## The formation energy, phonon-limited resistivity at 300 K and volume per atom of crystals of space group P-62m, as calculated

Here are 9 crystals of space group P-62m with their formation energy, phonon-limited resistivity at 300 K and volume per atom, calculated with r2SCAN using the unnamed plane-wave code.

```
crystal      formation energy (eV/atom)  resistivity from phonons at 300 K (μΩ cm)  volume per atom (Å³)
Zr3Ti3SiGe2                     -0.8604                                       46.7                  17.9
ScPdSi                          -1.0184                                       36.3                  16.3
NbMoSi                          -0.5885                                       63.8                  15.4
Pt5Mo                           -0.1778                                       53.2                  15.3
TaMoSi                          -0.5673                                       58.0                  15.2
Cu2Ge                            0.1233                                       16.6                  13.1
Al2Ni                           -0.4457                                       17.4                  13.1
Ta2NbN3                         -1.3567                                       12.8                  11.4
Ni2Si                           -0.5270                                       13.3                  10.7
```

Where the volume per atom is larger, the phonon-limited resistivity at 300 K tends to be higher too. Compare ScPdSi with TaMoSi. The volume per atom of ScPdSi is larger (16.3 Å³ against 15.2 Å³), and still its phonon-limited resistivity at 300 K of 36.3 μΩ cm is lower than that of TaMoSi, which is 58.0 μΩ cm.